# Films that contain zinc: calculated minimum direct gap, ionisation energy and surface energy

Listed below are 17 films that contain zinc with their minimum direct gap, ionisation energy and surface energy, all calculated with PBE in GPAW.

```
crystal           crystal structure    film  minimum direct gap (eV)  ionisation energy (eV)  surface energy (J/m²)
ZnS2(001)                      Pa-3   6.0 Å                    2.014                    5.24                   0.13
ZnBi(001)                      Pbca   8.5 Å                    0.388                    4.11                   0.15
Zn4Te2SeS(010)                   Cm   4.2 Å                    2.477                    5.68                   0.19
Zn2CdTe3(11-20)                P3m1   8.9 Å                    1.577                    5.28                   0.20
Zn2TeSe(11-20)                  R3m   8.4 Å                    1.674                    5.46                   0.23
Zn4CdSe4S(100)                 Imm2   4.1 Å                    2.314                    5.87                   0.25
ZnSe(110)               zinc blende  10.0 Å                    1.727                    5.69                   0.32
Zn3Be3Se2S4(010)                 Cm  11.2 Å                    2.925                    6.13                   0.40
ZnIn2Se4(101)                 I-42m  10.5 Å                    1.042                    5.74                   0.41
MgZnF4(100)                    Cmmm  16.8 Å                    4.432                    8.89                   0.47
SrZnPF(100)                  P4/nmm   8.1 Å                    1.299                    3.87                   0.67
ZnCdO2(010)                      Cm   8.6 Å                    0.748                    5.71                   0.73
Mg3ZnO4(110)                 P4/mmm  10.7 Å                    2.794                    4.87                   0.79
MgZn5O6(10-10)                 P31m  14.8 Å                    1.383                    6.21                   0.91
MgZn3O4(010)                     Cm   6.6 Å                    1.802                    5.93                   0.99
ZnSiO3(100)                    C2/m  17.8 Å                    1.341                    6.28                   1.56
ZnSiN2(100)                  Pna2_1   7.9 Å                    2.009                    5.56                   1.80
```

Among all entries, MgZnF4(100) shows the largest minimum direct gap (4.432 eV) and ZnBi(001) the smallest (0.388 eV). Comparing minimum direct gap with ionisation energy across the entries reveals no clear pattern.